**Minimum direct gap, mean nearest-neighbour distance and density across crystals that contain phosphorus**

SIESTA calculations with revPBE+D3 gave the minimum direct gap, mean nearest-neighbour distance and density of the 6 crystals that contain phosphorus set out in the table. Unlike the other columns, the mean atomic mass is not a computed quantity but follows from the formula.

| crystal | mean atomic mass (u) | minimum direct gap (eV) | mean nearest-neighbour distance (Å) | density (g/cm³) |
|---|---|---|---|---|
| AlP (zinc blende) | 28.98 | 3.5 | 2.3683 | 2.35 |
| Al5SbP4 (I-4) | 38.06 | 1.7 | 2.4015 | 2.87 |
| Al5BiP4 (I-4) | 46.78 | 1.5 | 2.4089 | 3.47 |
| Ga4AsP3 (P-43m) | 55.84 | 1.4 | 2.4012 | 4.31 |
| Ga7As2P5 (R3m) | 56.63 | 1.2 | 2.3955 | 4.34 |
| Ga4SbP3 (P-43m) | 61.70 | 0.5 | 2.4402 | 4.48 |

Sorted by density, the crystals fall in exactly the reverse order to that by minimum direct gap, with no exceptions. Averaged over the 3 crystals that contain gallium, the minimum direct gap is 1.0 eV. For the remainder the average is 2.2 eV.